Band gaps across crystals that contain selenium

The values in this table are band gaps for 16 crystals that contain selenium, calculated in Elk 10.4.9 at the RPBE level. Before these calculations, the structures had been relaxed with a different method, PBE. Unlike the other columns, the mean atomic mass does not depend on the calculations. It is given by the formula.

```
crystal       structure  band gap (eV)  mean atomic mass (u)
Mg2SeS            P-4m2          2.953                 39.91
Sr2PtSeO6          I4/m          0.168                 54.53
K3NaSe2           P-4m2          2.203                 49.70
MgSe           wurtzite          2.757                 51.64
GaInTeSe         P4/mmm          0.000                 97.78
HgCdSe2            P3m1          0.000                117.74
MnSe           wurtzite          0.208                 66.95
CdSe           wurtzite          0.699                 95.69
Pb2SeS             R-3m          0.534                131.36
Cd2SeS             R-3m          0.000                 83.96
K2Se       antifluorite          2.358                 52.39
ZnSe           wurtzite          1.340                 72.18
Hg2SeS             R-3m          0.000                128.05
Zn2SeS             R-3m          0.000                 60.45
GaAgTeSe         P4/mmm          0.000                 96.04
KNaSe      half-Heusler          2.247                 47.02
```

On the whole, the mean atomic mass goes down as the band gap goes up: where the band gap is larger, the mean atomic mass is usually lower. An example that does not fit is Pb2SeS against Cd2SeS: 0.534 eV against 0.000 eV in band gap, but 131.36 u against 83.96 u in mean atomic mass, so the mean atomic mass of Pb2SeS is higher. Averaged over the 3 entries that contain potassium, the band gap is 2.269 eV, compared with 0.666 eV for the remaining ones.